Listed below are 12 crystals of space group P-3m1 with their density of states near the Fermi level and density. All values were computed with r2SCAN using the unnamed code.

```
crystal,DOS within 0.2 eV of the Fermi level (states/eV per atom),density (g/cm³)
Ti3SbO2,0.79,6.40
GaBP2,0.28,4.08
Zr2TiN3,0.34,6.72
GaIn2SbAs2,0.43,6.78
YNbBe2Si2,0.20,4.74
Ga3Cu2,0.36,7.47
SrSn2Sb2,0.50,5.55
CoCuSn2,0.60,8.50
Zn2PbSe2S,0.03,6.95
Ag3Sb,0.30,9.28
NbRuN2,0.55,8.73
InPd,0.38,9.38
```

Within this set, the density of states near the Fermi level gives no useful indication of the density. Ti3SbO2 has the highest density of states near the Fermi level in the table, 0.79 states/eV per atom. The lowest is that of Zn2PbSe2S, 0.03 states/eV per atom.